## Point defects in crystals that contain tantalum: density of states near the Fermi level and defect formation energy

The following values are calculated, not measured: density of states near the Fermi level and defect formation energy for 16 point defects in crystals that contain tantalum, obtained with PBEsol in VASP 6.6.1.

```
crystal   crystal structure                                                                defect  DOS within 0.4 eV of the Fermi level (states/eV per atom)  defect formation energy (eV)
TaV4Mo                F-43m                                    V-on-Ta antisite, cell of 24 atoms                                                       0.72                           0.7
Ti3TaSi4               Pmmm                     Ti-on-Si antisite (site 1 of 2), cell of 32 atoms                                                       0.65                           0.6
Ta2Cu3Ag               P3m1           Ag-on-Ta antisite (next to 6 Cu and 6 Ta), cell of 24 atoms                                                       0.55                           0.5
Ta3SiC4               P-43m                                          Ta vacancy, cell of 31 atoms                                                       0.45                           3.9
TaMoCN                P-6m2                     Mo-on-Ta antisite (next to 6 N), cell of 32 atoms                                                       0.41                           0.8
TaNbAsP                Imm2                                          Nb vacancy, cell of 35 atoms                                                       0.39                           4.3
TaWMoP3                P3m1                                          Ta vacancy, cell of 23 atoms                                                       0.35                           2.9
HfTaCN                   Cm                   C vacancy (next to 1 Hf and 5 Ta), cell of 23 atoms                                                       0.34                           1.7
HfTaN2                 Amm2                             N vacancy (site 2 of 2), cell of 35 atoms                                                       0.33                           3.3
TiTaSi4                F222                    Ti-on-Si antisite (10-fold site), cell of 36 atoms                                                       0.33                           1.0
TaC                  I4/mmm  C vacancy, −1.6% biaxial strain in the (001) plane, cell of 31 atoms                                                       0.31                           0.5
HfTa4C5                R-3m                             C vacancy (site 1 of 3), cell of 39 atoms                                                       0.31                           1.2
Ta2AsP                P-6m2                                           P vacancy, cell of 35 atoms                                                       0.27                           4.9
ZrTa2C3                Immm                                      B interstitial, cell of 31 atoms                                                       0.26                           3.0
TaBiSN2               P-6m2                             N vacancy (4-fold site), cell of 29 atoms                                                       0.24                           0.4
ScTaC2                 R-3m                                      O interstitial, cell of 29 atoms                                                       0.19                           0.4
```

Of the crystals listed, the V-on-Ta antisite in TaV4Mo has the highest density of states near the Fermi level, at 0.72 states/eV per atom, while the O interstitial in ScTaC2 has the lowest, at 0.19 states/eV per atom. The defect formation energy and the density of states near the Fermi level vary largely independently of each other in these data. A mean density of states near the Fermi level of 0.49 states/eV per atom is found for the 3 crystals that contain molybdenum, compared with 0.36 states/eV per atom for the remainder. These are neutral defects. Their energies correspond to atoms being exchanged with the pure elements.